The table below lists shear modulus, bulk modulus and mean nearest-neighbour distance for 9 crystals of space group C222_1, calculated with MACE-MPA-0 in MACE. Unlike the other columns, the mean atomic mass is taken from the formula rather than calculated.

| crystal | shear modulus (GPa) | bulk modulus (GPa) | mean atomic mass (u) | mean nearest-neighbour distance (Å) |
|---|---|---|---|---|
| AlGaBN3 | 129.0 | 206 | 25 | 1.714 |
| AlGaBAs3 | 37.0 | 75 | 55 | 2.258 |
| SiGeO4 | 31.1 | 17 | 27 | 1.655 |
| Na2ZnSiO4 | 25.8 | 69 | 25 | 1.858 |
| AlGaBSb3 | 25.1 | 59 | 79 | 2.451 |
| Ga2InSb3 | 22.8 | 46 | 103 | 2.717 |
| Na2CdSiO4 | 22.8 | 64 | 31 | 1.887 |
| GaIn2Sb3 | 20.3 | 43 | 111 | 2.750 |
| NaLiAl2S4 | 12.0 | 37 | 27 | 2.336 |

The mean nearest-neighbour distance is largest for GaIn2Sb3, with 2.750 Å, and smallest for SiGeO4, with 1.655 Å. Broadly, a larger mean nearest-neighbour distance comes with a higher mean atomic mass in this table, although the pattern is not strict. Compare Na2ZnSiO4 and SiGeO4: mean nearest-neighbour distance 1.858 Å and 1.655 Å, mean atomic mass 25 u and 27 u. Here the crystal with the larger mean nearest-neighbour distance has the lower mean atomic mass, against the trend.